Calculated values of refractive index and elastic constant C11 for 11 crystals of space group R3 that contain oxygen follow. Method: PBEsol. Program: VASP.

\begin{tabular}{lrr}
\hline
crystal & long-wavelength refractive index & C11 (GPa) \\
\hline
LuAlGa2O6 & 2.029 & 348.7 \\
Li2NbBiO6 & 2.355 & 162.9 \\
Sc2AlBiO6 & 2.343 & 302.3 \\
HfZn2SnO6 & 2.164 & 313.7 \\
Lu2ScAlO6 & 2.085 & 323.0 \\
LuYSc2O6 & 2.107 & 298.8 \\
YGa2InO6 & 2.138 & 301.6 \\
ScAlGaInO6 & 2.101 & 345.2 \\
Mg2TiSiO6 & 2.016 & 372.8 \\
Y2ScAlO6 & 2.104 & 330.9 \\
ZnCdSiGeO6 & 2.064 & 356.1 \\
\hline
\end{tabular}

The refractive index mostly falls as the elastic constant C11 rises, being lower in crystals whose elastic constant C11 is higher. Against this, Sc2AlBiO6 has a higher elastic constant C11 than LuYSc2O6 (302.3 GPa against 298.8 GPa) but a higher refractive index (2.343 against 2.107). The highest elastic constant C11 belongs to Mg2TiSiO6 (372.8 GPa), the lowest elastic constant C11 to Li2NbBiO6 (162.9 GPa).

Some of these crystals exist only on paper, and calculations of this kind do not show whether all of them can be made.